**Crystals of four elements: effective hole mass, band gap and effective electron mass**

Calculated values of effective hole mass, band gap and effective electron mass for 8 crystals of four elements are collected in the table. The calculations used PBEsol in ABINIT 10.8.3. Mean atomic masses are taken from the formula and are not results of the calculations.

```
crystal,structure,mean atomic mass (u),hole mass (mₑ),band gap (eV),electron mass (mₑ)
Sc2AlBiO6,R3,42,2.62,2.534,0.89
AlInCu2O4,P2/m,42,1.11,1.037,0.58
ScAl3Ga4P8,Fmm2,41,0.46,1.507,0.44
ScAlIn2N4,P2/m,45,0.46,0.942,0.16
Al2GaIn3P6,P3m1,54,0.25,0.794,0.13
AlGa4In3P8,Pm,56,0.20,0.987,0.12
AlGa4As4P,R3m,64,0.12,0.784,0.06
Ga5SbAs2P2,Imm2,68,0.10,0.425,0.05
```

- Looking at the band gap alone, the range runs from 0.425 eV for Ga5SbAs2P2 to 2.534 eV for Sc2AlBiO6.
- A tendency is clear: where the effective electron mass is larger, the band gap is mostly larger too.
- Against the trend, the band gap of AlInCu2O4 (1.037 eV) is smaller than that of ScAl3Ga4P8 (1.507 eV), even though the effective electron mass of AlInCu2O4 is larger, 0.58 mₑ against 0.44 mₑ.
- A mean band gap of 1.661 eV belongs to the 3 crystals that contain scandium. For the remaining crystals it is 0.805 eV.